# Table of band gaps for crystals that contain bismuth

For 11 crystals that contain bismuth, we calculated the band gaps with r2SCAN+D3(BJ) in VASP, and the results are collected below. The mean atomic mass depends only on the formula, so it is not an outcome of the calculations.

<table>
<tr><th>crystal</th><th>band gap (eV)</th><th>mean atomic mass (u)</th></tr>
<tr><td>Cs2AgBiBr6 (Fm-3m)</td><td>1.6</td><td>106.2</td></tr>
<tr><td>Bi2TeSeS (R3m)</td><td>1.2</td><td>131.3</td></tr>
<tr><td>LuBiS2O (P4/nmm)</td><td>1.0</td><td>92.8</td></tr>
<tr><td>Bi2Se2O (P4/nmm)</td><td>1.0</td><td>118.4</td></tr>
<tr><td>Bi2Te2Se (R3m)</td><td>0.8</td><td>150.4</td></tr>
<tr><td>BiAsTe2Se (R3m)</td><td>0.4</td><td>123.6</td></tr>
<tr><td>InBiTe3 (Cm)</td><td>0.3</td><td>141.3</td></tr>
<tr><td>Li4Ag2BiSb (P4/mmm)</td><td>0.0</td><td>71.8</td></tr>
<tr><td>BiI (zinc blende)</td><td>0.0</td><td>167.9</td></tr>
<tr><td>Li2AgBi (Heusler)</td><td>0.0</td><td>82.7</td></tr>
<tr><td>Bi8S9 (R-3m)</td><td>0.0</td><td>115.3</td></tr>
</table>

The table shows no clear relationship between the mean atomic mass and the band gap.